Table of density of states near the Fermi level, band gap, work function and surface energy for films that contain cadmium

Calculations with PBEsol in VASP give the density of states near the Fermi level, band gap, work function and surface energy of the 12 films that contain cadmium listed below.

\begin{tabular}{lrrrrrr}
\hline
crystal & crystal structure & film & DOS within 0.2 eV of the Fermi level (states/eV per atom) & band gap (eV) & work function (eV) & surface energy (J/m²) \\
\hline
CdCuSe2(11-20) & R3m & 4.0 Å & 0.829 & 0.00 & 5.7 & 0.342 \\
Cd2SeS(110) & P4/mmm & 8.3 Å & 0.134 & 0.00 & 5.1 & 0.339 \\
CdSe(001) & rock salt & 8.5 Å & 0.182 & 0.00 & 5.0 & 0.326 \\
CrCdTe2(010) & R3m & 6.7 Å & 0.387 & 0.00 & 4.6 & 0.366 \\
Cd2Au3(001) & C2/m & 9.5 Å & 0.306 & 0.00 & 4.5 & 0.968 \\
Mn2CdSi(110) & P4/mmm & 7.7 Å & 0.740 & 0.00 & 4.5 & 1.491 \\
CdNiSn2(10-10) & P-3m1 & 7.3 Å & 0.558 & 0.00 & 4.2 & 0.872 \\
LiCdSn(11-20) & P6\_3/mmc & 9.6 Å & 0.335 & 0.00 & 4.1 & 0.504 \\
TiCd(100) & P4/nmm & 8.6 Å & 1.050 & 0.00 & 3.9 & 1.357 \\
Al2CdPt(10-10) & P-3m1 & 3.6 Å & 0.587 & 0.00 & 3.5 & 1.107 \\
CaCdPb(10-10) & P-62m & 6.7 Å & 0.657 & 0.00 & 3.4 & 0.849 \\
MgSc2V2Cd(100) & Cmmm & 5.7 Å & 1.118 & 0.00 & 3.3 & 1.368 \\
\hline
\end{tabular}

Of all entries, Mn2CdSi(110) shows the highest surface energy and CdSe(001) the lowest surface energy. In general, the work function is smaller where the surface energy is higher, though not in every case.

Compare Mn2CdSi(110) with CaCdPb(10-10): a higher surface energy for Mn2CdSi(110) (1.491 J/m² against 0.849 J/m²) comes with a larger work function (4.5 eV against 3.4 eV). A mean surface energy of 0.336 J/m² holds for the 3 crystals that contain selenium, against 0.987 J/m² for the rest.